### Computed shear modulus, mean nearest-neighbour distance, transverse speed of sound and bulk modulus for a set of crystals that contain silicon

In the table, 6 crystals that contain silicon are listed together with their shear modulus, mean nearest-neighbour distance, transverse speed of sound and bulk modulus, obtained from optB88-vdW calculations performed in CP2K.

| crystal | shear modulus (GPa) | mean nearest-neighbour distance (Å) | transverse speed of sound (km/s) | bulk modulus (GPa) |
|---|---|---|---|---|
| AuSi (NiAs type) | 15.12 | 2.6618 | 1.23 | 99.71 |
| ZrSiTe (P4/nmm) | 38.76 | 2.8079 | 2.56 | 50.19 |
| SiGe (Cm) | 55.34 | 2.4036 | 3.83 | 70.96 |
| SiGe (P-6m2) | 55.52 | 2.4202 | 3.83 | 71.64 |
| ZrSiS (P4/nmm) | 88.60 | 2.6207 | 4.26 | 129.77 |
| SiC (zinc blende) | 195.59 | 1.8954 | 7.84 | 211.54 |

An inverse relation between transverse speed of sound and mean nearest-neighbour distance is observed: a higher transverse speed of sound mostly goes with a smaller mean nearest-neighbour distance. This does not hold for ZrSiS compared with SiGe (Cm). With a higher transverse speed of sound, 4.26 km/s versus 3.83 km/s, ZrSiS nonetheless has a larger mean nearest-neighbour distance, 2.6207 Å versus 2.4036 Å. The smallest mean nearest-neighbour distance was calculated for SiC, 1.8954 Å, whereas ZrSiTe reaches the largest mean nearest-neighbour distance in the set, 2.8079 Å.